Elastic constant C13, mean nearest-neighbour distance and bulk modulus in crystals of two elements

Below you find the elastic constant C13, mean nearest-neighbour distance and bulk modulus of 10 crystals of two elements. None of these values were measured. They were calculated with rVV10 in the unnamed plane-wave code. The mean atomic mass is not a calculated result. It follows directly from the chemical formula.

```
crystal,structure,C13 (GPa),mean atomic mass (u),mean nearest-neighbour distance (Å),bulk modulus (GPa)
CS2,rutile,6.75,25.4,1.56,7.6
ZrN,rock salt,103.13,52.6,2.31,241.7
MoS2,P6_3/mmc,13.00,53.4,2.44,57.5
SnS2,P4_2/nmc,21.11,60.9,2.46,31.2
NbSe2,P6_3/mmc,13.86,83.6,2.64,45.7
ZnI2,P4_2/nmc,12.43,106.4,2.66,18.7
MgI2,P4_2/nmc,11.55,92.7,2.76,15.4
PbCl2,P3m1,18.54,92.7,2.94,20.9
SbTe,P-3m1,25.83,124.7,3.08,36.9
YI,P-3m1,11.45,107.9,3.14,27.1
```

Now compare the elastic constant C13 with the bulk modulus. Crystals with a higher elastic constant C13 mostly have a higher bulk modulus as well. This is a tendency, not a strict rule. Be careful with this trend. For SnS2, the elastic constant C13 is 21.11 GPa and the bulk modulus is 31.2 GPa. For MoS2, the elastic constant C13 is 13.00 GPa and the bulk modulus is 57.5 GPa. Here the higher elastic constant C13 comes with a bulk modulus that is lower. Let us start with the elastic constant C13. ZrN has the highest elastic constant C13 in the table, at 103.13 GPa. CS2 has the lowest, at 6.75 GPa.